Table of volume per atom and formation energy for crystals of three elements

Listed below are the volume per atom and formation energy of 8 crystals of three elements. The numbers come from calculations with PBE as the method and VASP 6.6.1 as the code. Mean atomic masses were worked out from the formulas and do not depend on the method of calculation.

| crystal | structure | mean atomic mass (u) | volume per atom (Å³) | formation energy (eV/atom) |
|---|---|---|---|---|
| CoNi3B2 | C2 | 42.8 | 8.73 | -0.26 |
| TiNiSi4 | F222 | 36.5 | 13.40 | -0.20 |
| Al4WMo | F222 | 64.6 | 15.44 | -0.14 |
| Ni3Se2S | P3m1 | 61.0 | 17.42 | -0.23 |
| Fe10Bi4As | R-3m | 98.0 | 18.10 | 0.54 |
| ScAlAs2 | R-3m | 55.4 | 19.69 | -0.71 |
| Mn2CdS4 | spinel | 50.1 | 20.24 | -0.54 |
| NaCuHg | P-6m2 | 95.7 | 21.57 | 0.05 |

In most pairs of crystals, the one with the higher formation energy also has the higher mean atomic mass. The tendency does not hold for TiNiSi4 compared with ScAlAs2. With -0.20 eV/atom its formation energy is higher than the -0.71 eV/atom of ScAlAs2, while its mean atomic mass of 36.5 u is lower than 55.4 u. The highest formation energy in this set belongs to Fe10Bi4As (0.54 eV/atom) and the lowest to ScAlAs2 (-0.71 eV/atom).